Films that contain iodine: band gap and surface energy

We ran PBEsol calculations in GPAW 26.7.0 for 8 films that contain iodine. The table shows the resulting band gap and surface energy.

```
crystal          crystal structure    film  band gap (eV)  surface energy (J/m²)
Cd2P3I(001)                   C2/c   7.4 Å          0.259                  0.687
CuTe2I(100)                 P2_1/c   7.9 Å          0.000                  0.580
BiSI(010)                     Pnma   8.3 Å          1.911                  0.319
KSr2AsI2(11-20)              P-6m2   4.5 Å          1.214                  0.312
AgI(110)                 rock salt  10.6 Å          0.424                  0.307
PtI2(110)                   P2_1/c  10.3 Å          0.590                  0.235
LiI(110)                 rock salt   8.4 Å          3.718                  0.216
Li3ICl2(100)                I4/mmm   7.8 Å          3.276                  0.172
```

- Cd2P3I(001) has the highest surface energy, at 0.687 J/m². Li3ICl2(100) has the lowest surface energy, at 0.172 J/m².
- The surface energy and the band gap mostly run against each other: a higher surface energy usually means a smaller band gap.
- Not all crystals follow this. BiSI(010) has a higher surface energy than AgI(110), 0.319 J/m² against 0.307 J/m². Its band gap, 1.911 eV, is still larger than the 0.424 eV of AgI(110).